For 10 crystals of space group P6_3/mmc, densities of states near the Fermi level were computed using LDA in GPAW, and the results are collected below. Relaxation of the structures was done separately, with r2SCAN, before the runs listed here. Mean atomic mass follows from the chemical formula alone and is given for comparison.

| crystal | mean atomic mass (u) | DOS within 0.2 eV of the Fermi level (states/eV per atom) |
|---|---|---|
| TiAlAg | 60.9 | 0.97 |
| V2InC | 57.2 | 0.65 |
| NbPt3 | 169.5 | 0.63 |
| NbNi3 | 67.2 | 0.56 |
| Ti2GeC | 45.1 | 0.41 |
| Cu2Sn3 | 96.6 | 0.41 |
| AlCu3 | 54.4 | 0.30 |
| Hf3C2 | 111.9 | 0.26 |
| Hf2TlC | 143.3 | 0.25 |
| Mg2PtSn | 90.6 | 0.22 |

The mean atomic mass and the density of states near the Fermi level do not follow each other in any clear way here. Of all entries, TiAlAg has the highest density of states near the Fermi level (0.97 states/eV per atom) and Mg2PtSn the lowest (0.22 states/eV per atom).